## Calculated density and lattice parameter a of crystals of space group P4mm that contain platinum

For 9 crystals of space group P4mm that contain platinum we calculated the density and lattice parameter a with PBEsol, running GPAW, and the results are summarised below.

```
crystal     density (g/cm³)   a (Å)
AlAg2Pt2As           11.605  3.9862
HfTaZnPt             15.316  3.3960
CoPtSiGe             10.935  3.2874
TiTaZnPt             13.014  3.3394
TiCuPtMo9            10.746  3.8207
ZrTaZnPt             13.026  3.4138
Ga4NiCu4Pt            9.899  3.1255
Cu2PtRh              13.589  2.6965
ScTaZnPt             12.075  3.2513
```

Of these crystals, AlAg2Pt2As has the largest lattice parameter a, at 3.9862 Å, whilst Cu2PtRh has the smallest lattice parameter a, at 2.6965 Å. The values give no clear sign that lattice parameter a and density are connected in this set.